Below are 12 point defects in crystals that contain tin. For each one the table gives the distance to the site's neighbours and change in volume per atom, as calculated with r2SCAN in the unnamed code.

| crystal | crystal structure | defect | mean distance to neighbours (Å) | change in volume (%) |
|---|---|---|---|---|
| AuSn | NiAs type | 25% Ga | 2.851 | 1.13 |
| HfSnO4 | Pmma | 12.5% N | 2.029 | -0.72 |
| Si2Ge2Sn | R3m | As-doped, cell of 30 atoms | 2.611 | 1.34 |
| Ir5Sn7 | I4mm | Ga-doped, cell of 36 atoms | 2.938 | -0.80 |
| CaSnO3 | R-3 | 25% Ga | 2.026 | -2.09 |
| SiGe3Sn2 | P3m1 | Sb-doped, cell of 36 atoms | 2.796 | 0.35 |
| Si2Sn | Cm | In-doped, cell of 36 atoms | 2.613 | -0.17 |
| Au5Sn | R32 | Sc-doped, cell of 24 atoms | 2.910 | -0.70 |
| Si2Ge5Sn | P3m1 | Tl-doped, cell of 32 atoms | 2.597 | -0.14 |
| LiAg2Sn | Heusler | Hf-doped, cell of 32 atoms | 2.822 | 0.38 |
| Sn4Te2SeS5 | Cm | 25% I | 3.199 | 0.53 |
| Al2Ga2SnO8 | C2/m | 2.5% Cl | 2.412 | 2.90 |

For these crystals, distance to the site's neighbours and change in volume per atom do not follow each other in any clear way.